Crystals that contain bromine: band gaps

The table below gives the band gaps of 10 crystals that contain bromine, calculated with LAK in VASP. Before these calculations, the structures had been relaxed with rev-vdW-DF2, which is not the method used for the values here. Unlike the other columns, the mean atomic mass needs no calculation, since the formula alone fixes it.

| crystal | structure | mean atomic mass (u) | band gap (eV) |
|---|---|---|---|
| NiBr2 | CdI2 type | 72.83 | 2.02 |
| InAgBrCl | Amm2 | 84.51 | 1.72 |
| CrFeBr4 | Cm | 71.24 | 0.00 |
| SrIBr | P3m1 | 98.14 | 4.54 |
| SnIBr | P3m1 | 108.50 | 2.33 |
| FeBr2 | CdI2 type | 71.88 | 0.00 |
| BaIBr | P3m1 | 114.71 | 4.15 |
| SnBr2 | CdI2 type | 92.84 | 2.33 |
| PdBrCl | Cc | 73.92 | 1.05 |
| GeIBr | P3m1 | 93.14 | 2.51 |

NiBr2 and FeBr2 have nearly the same mean atomic mass, 72.83 u and 71.88 u, but clearly different band gaps: 2.02 eV and 0.00 eV. On the whole, mean atomic mass and band gap move in the same direction here. Crystals with a higher mean atomic mass mostly show a larger band gap.

The tendency does not hold everywhere. Take SnIBr and GeIBr: SnIBr has the higher mean atomic mass, 108.50 u against 93.14 u, but its band gap of 2.33 eV is smaller than the 2.51 eV of GeIBr. The 4 crystals that contain iodine have a mean band gap of 3.38 eV. For the others the mean is 1.19 eV.